Ionisation energy, electron affinity and minimum direct gap across films that contain scandium

The ionisation energy, electron affinity and minimum direct gap of 8 films that contain scandium were calculated with PBE in SIESTA and are gathered in the table that follows. Before these calculations, each structure was relaxed with LDA.

| crystal | crystal structure | film | ionisation energy (eV) | electron affinity (eV) | minimum direct gap (eV) |
|---|---|---|---|---|---|
| Cs2NaScF6(110) | Fm-3m | 9.1 Å | 7.412 | 1.1 | 6.287 |
| ScAlO3(11-20) | R3c | 7.5 Å | 6.429 | 2.6 | 3.817 |
| ScZnAlO4(11-20) | R3m | 6.4 Å | 5.902 | 2.5 | 3.472 |
| ScInCdO4(11-20) | R3m | 8.5 Å | 5.175 | 3.5 | 1.730 |
| ScAlN2(10-10) | R-3m | 3.5 Å | 4.127 | 2.3 | 2.002 |
| Sc2AlIn3N6(010) | C2/m | 14.3 Å | 3.717 | 3.1 | 0.734 |
| Sc2InN3(11-20) | P3m1 | 3.4 Å | 3.663 | 2.0 | 1.697 |
| ScInN2(110) | P4/mmm | 11.3 Å | 3.607 | 3.4 | 0.707 |

Of the crystals in the table, Cs2NaScF6(110) has the largest minimum direct gap, at 6.287 eV, and ScInN2(110) has the smallest, at 0.707 eV. On the whole, the ionisation energy follows the minimum direct gap. Where the minimum direct gap is larger, the ionisation energy is usually higher too. Compare ScAlN2(10-10) with ScInCdO4(11-20). The former has the larger minimum direct gap, 2.002 eV against 1.730 eV, but its ionisation energy is lower, 4.127 eV against 5.175 eV. A mean minimum direct gap of 1.217 eV is found for the 4 crystals that contain indium, compared with 3.894 eV for all other entries.